Below are the substitution energy and change in volume per atom of 10 iodine-doped crystals. All values were calculated at the PET-OMat-S+D3(BJ) level with UPET.

```
crystal	crystal structure	defect	substitution energy (eV)	change in volume (%)
W3MoSe6S2	P3m1	I-doped, cell of 36 atoms	1.25	2.0
InSe	P-6m2	I-doped, cell of 32 atoms	0.41	1.7
MgZn2SeS2	P3m1	I-doped, +1.5% biaxial strain in the (0001) plane, cell of 24 atoms	1.09	1.8
SbSeBr	Pnma	I-doped, cell of 24 atoms	0.33	1.2
WMoSeS3	P3m1	I-doped, cell of 24 atoms	1.04	1.7
WMoSe2S2	P3m1	I-doped, cell of 36 atoms	1.07	1.2
ZrHf2SeS5	P3m1	I-doped, cell of 36 atoms	0.06	0.5
HfSn3Se6S2	P3m1	I-doped, cell of 36 atoms	0.04	1.1
WMo3Te4Se4	P3m1	I-doped, cell of 36 atoms	0.41	0.3
Mo2Se3S	P3m1	I-doped, cell of 24 atoms	0.97	1.8
```

Of the crystals listed, I-doped W3MoSe6S2 has the largest change in volume per atom, at 2.0 %, while I-doped WMo3Te4Se4 has the smallest, at 0.3 %. The substitution energy and the change in volume per atom broadly rise together. Crystals with a higher substitution energy mostly also have a larger change in volume per atom. This does not hold for I-doped WMoSe2S2 and I-doped InSe. Although the substitution energy of I-doped WMoSe2S2 is higher (1.07 eV compared with 0.41 eV), its change in volume per atom is smaller (1.2 % compared with 1.7 %). Only neutral defects are considered here, and the energies assume exchange of atoms with the pure elements.